**Computed lattice parameter a and density across crystals of space group Pm-3m that contain nitrogen**

For 15 crystals of space group Pm-3m that contain nitrogen, the lattice parameter a and density shown below come from calculations with PBE, run in Quantum ESPRESSO.

| crystal | a (Å) | density (g/cm³) |
|---|---|---|
| Cu3RhN | 3.86 | 8.875 |
| ZnRu3N | 4.01 | 9.889 |
| NbV3N4 | 4.21 | 6.705 |
| NbMo3N4 | 4.35 | 8.793 |
| TiNb3N4 | 4.39 | 7.525 |
| ZrNb3N4 | 4.46 | 7.962 |
| Hf3TiN4 | 4.49 | 11.761 |
| ScZr3N4 | 4.57 | 6.509 |
| TiIn3N4 | 4.62 | 7.545 |
| ZnBi3N | 4.97 | 9.566 |
| LaY3N4 | 5.02 | 6.058 |
| Sr3SbN | 5.21 | 4.694 |
| La3YN4 | 5.22 | 6.549 |
| Ba3PN | 5.42 | 4.776 |
| Ba3BiN | 5.58 | 6.080 |

Looking at lattice parameter a alone, Ba3BiN leads with 5.58 Å, and Cu3RhN trails with 3.86 Å. As a rule, the lattice parameter a falls as the density rises in this table. ZnBi3N and NbV3N4 go against this tendency. ZnBi3N has the higher density (9.566 g/cm³ against 6.705 g/cm³), yet its lattice parameter a is larger than that of NbV3N4: 4.97 Å compared with 4.21 Å. On average, the lattice parameter a comes to 4.35 Å for the 4 crystals that contain niobium, and to 4.82 Å for the rest.